This table contains the mean nearest-neighbour distance and work function of 14 films with (11-20) faces. All values were obtained from calculations with PBE in the unnamed plane-wave code.

| crystal | crystal structure | film | mean nearest-neighbour distance (Å) | work function (eV) |
|---|---|---|---|---|
| Ba2N(11-20) | R-3m | 10.1 Å | 2.537 | 2.14 |
| Nb3VC2(11-20) | P3m1 | 6.2 Å | 2.066 | 3.34 |
| Zr3Hf2Ga(11-20) | – | 10 Å, Ga at the surface | 2.971 | 3.60 |
| MgPb(11-20) | R-3m | 8.9 Å | 3.120 | 3.68 |
| HfVWC3(11-20) | P3m1 | 9.4 Å | 2.042 | 4.02 |
| Nb2WCN2(11-20) | P3m1 | 8.8 Å | 2.137 | 4.23 |
| CuBi(11-20) | NiAs type | 11.1 Å | 2.690 | 4.24 |
| Zn2Cu5(11-20) | R-3m | 5.3 Å | 2.493 | 4.32 |
| CoCu(11-20) | WC type | 5.0 Å | 2.384 | 4.42 |
| Si2GeC(11-20) | R3m | 6.9 Å | 2.008 | 4.47 |
| CoAgO2(11-20) | P6_3/mmc | 7.2 Å | 1.931 | 4.52 |
| In2CN(11-20) | R-3m | 6.7 Å | 2.280 | 4.71 |
| NiAs(11-20) | NiAs type | 5.5 Å | 2.348 | 4.81 |
| Cd3TeS2(11-20) | P-3m1 | 6.0 Å | 2.754 | 4.93 |

The work function ranges from 2.14 eV for Ba2N(11-20) to 4.93 eV for Cd3TeS2(11-20). No clear connection between the work function and the mean nearest-neighbour distance can be discerned in these data.